### Films with (10-11) faces, with mean nearest-neighbour distance and surface energy

Given below are mean nearest-neighbour distance and surface energy of 8 films with (10-11) faces, as calculated with PET-MAD-S 1.6 using UPET.

| crystal | crystal structure | film | mean nearest-neighbour distance (Å) | surface energy (J/m²) |
|---|---|---|---|---|
| AlAg(10-11) | R-3m | 7.7 Å | 2.6822 | 0.968 |
| Sn4As3(10-11) | R-3m | 10.6 Å | 2.7446 | 0.549 |
| MgAl2(10-11) | P-3m1 | 7.6 Å | 2.8302 | 0.781 |
| TiO2(10-11) | P3_221 | 3.9 Å | 1.8677 | 0.622 |
| Ca2P(10-11) | R-3m | 3.5 Å | 2.7235 | 0.615 |
| Ba2N(10-11) | R-3m | 16.8 Å | 2.6720 | 0.310 |
| Ag(10-11) | R-3m | 7.4 Å | 2.8617 | 0.964 |
| In(10-11) | R-3m | 8.6 Å | 3.3105 | 0.325 |

The mean nearest-neighbour distance and the surface energy appear unrelated here. With almost equal mean nearest-neighbour distance, 2.6822 Å for AlAg(10-11) and 2.6720 Å for Ba2N(10-11), the two still differ clearly in surface energy (0.968 J/m² and 0.310 J/m²).